Listed below are the minimum direct gap, ionisation energy and electron affinity of 8 films that contain silicon, each computed at the RPBE level with GPAW 26.7.0. Structural relaxation had been carried out beforehand with PBEsol, and those structures were used without change.

| crystal | crystal structure | film | minimum direct gap (eV) | ionisation energy (eV) | electron affinity (eV) |
|---|---|---|---|---|---|
| SiO2(0001) | P3_221 | 5.4 Å | 3.808 | 7.90 | 4.2 |
| SiC(10-10) | wurtzite | 10.7 Å, H-capped | 3.069 | 4.90 | 2.1 |
| Si3Sn(010) | Fmm2 | 4.8 Å, H-capped | 2.061 | 4.86 | 3.6 |
| Si2Sn(100) | I4_1/amd | 6.1 Å, H-capped | 0.984 | 4.37 | 3.4 |
| TiSiC2(11-20) | P3m1 | 9.7 Å | 0.968 | 4.10 | 3.1 |
| TiSiO4(001) | P2_1 | 4.8 Å | 0.891 | 5.81 | 4.9 |
| Mg2Si(110) | antifluorite | 11.2 Å | 0.524 | 3.88 | 3.5 |
| NaAlSi(100) | P4/nmm | 4.1 Å | 0.424 | 3.13 | 2.7 |

When the crystals were compared pairwise, the one with the higher ionisation energy usually also had the larger minimum direct gap. For TiSiO4(001) and Si3Sn(010), the relation was reversed: TiSiO4(001) had the higher ionisation energy (5.81 eV, compared with 4.86 eV), yet its minimum direct gap (0.891 eV) was smaller than that of Si3Sn(010) (2.061 eV). The largest minimum direct gap in the set belonged to SiO2(0001), at 3.808 eV, while NaAlSi(100) had the smallest minimum direct gap, at 0.424 eV.